Below are 8 crystals that contain phosphorus. Their band gaps come from calculations with PBEsol in FLEUR MaX-R8.1. The structures used here come from an earlier relaxation with r2SCAN. The mean atomic mass is not a calculated result. It follows from the formula.

| crystal | structure | band gap (eV) | mean atomic mass (u) |
|---|---|---|---|
| HfPN3 | Amm2 | 0.750 | 50.3 |
| GaInP2 | R3m | 0.618 | 61.6 |
| Al4SbAs2P | P-42m | 0.531 | 51.3 |
| VFeP | half-Heusler | 0.278 | 45.9 |
| TaNb2P3 | Cm | 0.000 | 76.6 |
| Hg2PCl | P3m1 | 0.000 | 116.9 |
| HfNi4AsP | Cmmm | 0.000 | 74.2 |
| Mg4PbBi2P2 | P4/mmm | 0.000 | 87.1 |

There is a trend in the table. Crystals with a higher mean atomic mass tend to have a smaller band gap. An exception is GaInP2. Its mean atomic mass is higher than that of VFeP, at 61.6 u against 45.9 u. Its band gap is larger, though, at 0.618 eV against 0.278 eV.

Calculated band gaps with PBEsol usually come out smaller than measured ones. We cannot tell from these calculations whether every crystal here can be made. Some are only on paper.